### Computed maximum zone-centre phonon frequency without LO shift and mean nearest-neighbour distance for a set of crystals of space group P3m1

This table summarises the maximum zone-centre phonon frequency without LO shift and mean nearest-neighbour distance of 11 crystals of space group P3m1. Each value comes from a PET-OMAD-S calculation run in UPET 0.3.1. These results say nothing about whether every crystal listed can actually be made. Some are known only as calculated structures.

| crystal | max. phonon at Γ, no LO shift (cm⁻¹) | mean nearest-neighbour distance (Å) |
|---|---|---|
| ScAuSe2 | 285.1 | 2.5806 |
| Al2SbP | 398.9 | 2.4513 |
| ScGa2N3 | 682.1 | 1.9683 |
| Al3Ga2BSb6 | 517.1 | 2.5552 |
| Zn3TeS2 | 329.9 | 2.3641 |
| Si7Ge4PbC4 | 733.5 | 2.1036 |
| Al2BP3 | 698.6 | 2.1693 |
| Mg2Cd4Te3Se3 | 282.7 | 2.6726 |
| Ge5Sn7 | 242.2 | 2.6338 |
| NbSi5Ge3C3 | 750.8 | 2.0582 |
| Mg3Te2Se | 294.6 | 2.6745 |

The largest mean nearest-neighbour distance in the table belongs to Mg3Te2Se, at 2.6745 Å, and the smallest to ScGa2N3, at 1.9683 Å. As a rule, though not in every case, the maximum zone-centre phonon frequency without LO shift is lower where the mean nearest-neighbour distance is larger. Al3Ga2BSb6 and Zn3TeS2 go against this tendency. Al3Ga2BSb6 has the larger mean nearest-neighbour distance (2.5552 Å against 2.3641 Å), yet its maximum zone-centre phonon frequency without LO shift is higher (517.1 cm⁻¹ against 329.9 cm⁻¹).